Survey of distance to the site's neighbours and change in volume per atom across point defects in crystals that contain silicon

This section reports calculated distance to the site's neighbours and change in volume per atom for 10 point defects in crystals that contain silicon. All values come from PBEsol calculations carried out in VASP.

```
crystal	crystal structure	defect	mean distance to neighbours (Å)	change in volume (%)
Si5PbC6	P3m1	4.17% N	1.8140	0.1
Si4SnC5	R3m	25% P	1.8844	-0.9
Si5GeN8	R-3m	C-doped, cell of 28 atoms	1.9310	1.1
ZrSiC2	R3m	25% Sb	2.1560	0.2
ZrPtSi	Pnma	12.5% Ir	2.4590	-0.2
Co3NiSi8	Pm-3m	Al-doped, cell of 24 atoms	2.4865	4.2
Pd2Si	P-62m	16.7% Al	2.5104	0.8
WSi2	I4/mmm	25% Ni, −3.6% biaxial strain in the (001) plane	2.6017	2.8
SiGe	zinc blende	12.5% Bi	2.6802	5.6
TiSi2	Fddd	25% Ga	2.6895	4.0
```

The change in volume per atom ranges from -0.9 % for Si4SnC5 with 25% P up to 5.6 % for SiGe with 12.5% Bi. As a rule, though not without exceptions, the crystals with a larger distance to the site's neighbours are also those with a larger change in volume per atom.

ZrPtSi with 12.5% Ir and C-doped Si5GeN8 illustrate an exception: the distance to the site's neighbours of ZrPtSi with 12.5% Ir (2.4590 Å) is larger than that of C-doped Si5GeN8 (1.9310 Å), but the change in volume per atom of ZrPtSi with 12.5% Ir (-0.2 %) is smaller than that of C-doped Si5GeN8 (1.1 %). Although the distance to the site's neighbours of ZrPtSi with 12.5% Ir (2.4590 Å) is close to that of Al-doped Co3NiSi8 (2.4865 Å), their changes in volume per atom differ markedly: -0.2 % against 4.2 %.